Calculated values of Poisson's ratio and elastic constant C33, crystals of space group P3m1

Values of Poisson's ratio and elastic constant C33 were calculated for 15 crystals of space group P3m1 using PET-OMAD-S in UPET 0.3.1 and are tabulated here.

| crystal | Poisson's ratio | C33 (GPa) |
|---|---|---|
| MgHg3Te2S2 | 0.368 | 77.5 |
| Cd2Hg2SeS3 | 0.381 | 89.2 |
| AlGaIn2Sb4 | 0.287 | 89.6 |
| AlGa2Sb3 | 0.263 | 97.0 |
| Zn3Te2Se | 0.299 | 97.7 |
| Ga3In4BSb8 | 0.303 | 99.3 |
| Ga3BiSbP | 0.295 | 101.5 |
| Al3Ga3Sb5P | 0.279 | 102.3 |
| Zn6Te3Se2S | 0.303 | 109.5 |
| ZnHgSeS | 0.342 | 117.0 |
| AlGa2As3 | 0.261 | 130.1 |
| Ge9Sn4C3 | 0.288 | 156.1 |
| HfTa2SiC4 | 0.353 | 268.8 |
| TaWGe | 0.339 | 291.0 |
| WSi3C4 | 0.284 | 478.6 |

The Poisson's ratio and the elastic constant C33 show no clear relation in this table.